# Computed Debye temperature and shear modulus in crystals of space group P-43m

The table below lists the Debye temperature and shear modulus of 10 crystals of space group P-43m, which I calculated with PET-OMat-S in UPET.

\begin{tabular}{lrr}
\hline
crystal & elastic Debye temperature (K) & shear modulus (GPa) \\
\hline
Zr4Ni3PdSn4 & 354.9 & 65.7 \\
Al4P3N & 591.3 & 54.5 \\
Si3As4 & 365.4 & 40.1 \\
Al4SbAs3 & 348.5 & 35.8 \\
Zn3CdS4 & 314.8 & 29.1 \\
Si3Sb4 & 242.8 & 23.8 \\
ZnCd3S4 & 250.8 & 21.4 \\
MgZn3Te4 & 203.6 & 18.1 \\
Si3Bi4 & 161.8 & 16.2 \\
Mn3CdTe4 & 164.7 & 12.3 \\
\hline
\end{tabular}

Crystals with a higher shear modulus mostly had a higher Debye temperature as well. Zr4Ni3PdSn4 and Al4P3N did not fit this. The shear modulus of Zr4Ni3PdSn4 was higher (65.7 GPa against 54.5 GPa), but its Debye temperature was lower, 354.9 K against 591.3 K.